Below are 17 crystals of the Cu3Au type. For each one, the table shows the mean nearest-neighbour distance and elastic constant C12 that come out of our LDA calculations in VASP 6.6.1.

| crystal | mean nearest-neighbour distance (Å) | C12 (GPa) |
|---|---|---|
| YIn3 | 3.192 | 48.7 |
| LaGe3 | 3.079 | 58.2 |
| YSn3 | 3.255 | 62.1 |
| Al3Cu | 2.731 | 64.9 |
| InAg3 | 2.892 | 111.4 |
| Ti3Hg | 2.854 | 113.6 |
| VZn3 | 2.632 | 113.8 |
| Ag3Hg | 2.887 | 116.9 |
| Al3Rh | 2.700 | 119.1 |
| FeCo3 | 2.395 | 122.1 |
| Ag3Au | 2.838 | 138.2 |
| LiFe3 | 2.428 | 162.7 |
| Pt3Pb | 2.862 | 195.5 |
| Ni3Si | 2.428 | 198.3 |
| FeNi3 | 2.439 | 199.9 |
| ZnPt3 | 2.727 | 227.5 |
| NiPt3 | 2.690 | 242.7 |

If we compare any two crystals, the one with the higher elastic constant C12 most often has the smaller mean nearest-neighbour distance. Compare Pt3Pb with VZn3. With 195.5 GPa against 113.8 GPa, Pt3Pb has the higher elastic constant C12, yet its mean nearest-neighbour distance of 2.862 Å comes out larger than the 2.632 Å we find for VZn3. If we scan the mean nearest-neighbour distance column, YSn3 comes out on top and FeCo3 ends up at the bottom.